Elastic constant C13, mean nearest-neighbour distance and elastic constant C44 for crystals that contain titanium

Using UPET with PET-OMat-S, we calculated the elastic constant C13, mean nearest-neighbour distance and elastic constant C44 of 8 crystals that contain titanium, and the results are collected in the table.

```
crystal      structure  C13 (GPa)  mean nearest-neighbour distance (Å)  C44 (GPa)
TiTa2Nb2N5        R-3m     257.96                                 2.19        154
Ti8Al2C3N3        P3m1      92.68                                 2.20        128
TiAlCo            P3m1      86.30                                 2.51         33
TiTa2Nb2WN6        P-6     149.56                                 2.07        166
HfTiB2          P4/mmm      75.51                                 2.34         19
TiCrSe2          P-3m1      50.70                                 2.61         69
TiMnPb2O6       P4/mmm     104.92                                 2.12         94
TiNbAsC            R3m     141.00                                 2.32         89
```

Crystals with a larger mean nearest-neighbour distance mostly have a lower elastic constant C44, though there are exceptions. For TiCrSe2 (mean nearest-neighbour distance 2.61 Å, elastic constant C44 69 GPa) and HfTiB2 (mean nearest-neighbour distance 2.34 Å, elastic constant C44 19 GPa), the tendency fails: the larger mean nearest-neighbour distance belongs to TiCrSe2, yet its elastic constant C44 is higher. Close in mean nearest-neighbour distance, at 2.34 Å and 2.32 Å, the crystals HfTiB2 and TiNbAsC still differ markedly in elastic constant C44, with 19 GPa and 89 GPa.